Survey of formation energy, volume per atom and density across crystals that contain gold

Listed below are 8 crystals that contain gold together with their formation energy, volume per atom and density, each obtained from a PBEsol calculation in VASP 6.6.1.

```
crystal,structure,formation energy (eV/atom),volume per atom (Å³),density (g/cm³)
RbAuTe,P6_3/mmc,-0.63,32.9,6.9
GaAuTeS,Aem2,-0.21,25.0,7.1
ErAuSn,half-Heusler,-0.84,24.6,10.9
Cu3Au3Sn5Bi,P3m1,-0.12,20.8,10.5
PrAl2Au2,P4/nmm,-0.70,19.8,9.9
Cu3AuSn4,Pmma,-0.08,19.5,9.2
Ag2Au7Sn3,P3m1,-0.05,18.6,14.5
InNi6CuAu4,Pmm2,0.13,15.2,12.0
```

As a rule, though not without exceptions, the crystals with a higher density are those with a smaller volume per atom. ErAuSn and Cu3AuSn4 illustrate an exception: the density of ErAuSn (10.9 g/cm³) is higher than that of Cu3AuSn4 (9.2 g/cm³), but the volume per atom of ErAuSn (24.6 Å³) is larger than that of Cu3AuSn4 (19.5 Å³). The higher density of ErAuSn compared with Cu3AuSn4, despite its larger volume per atom, is explained by its mean atomic mass: 161.0 u, as opposed to 107.8 u. Averaged over the 4 crystals that contain tin, the density is 11.3 g/cm³. For the remaining crystals the average is 9.0 g/cm³. Calculations of this kind do not show whether all of these crystals can be made, and some exist only on paper.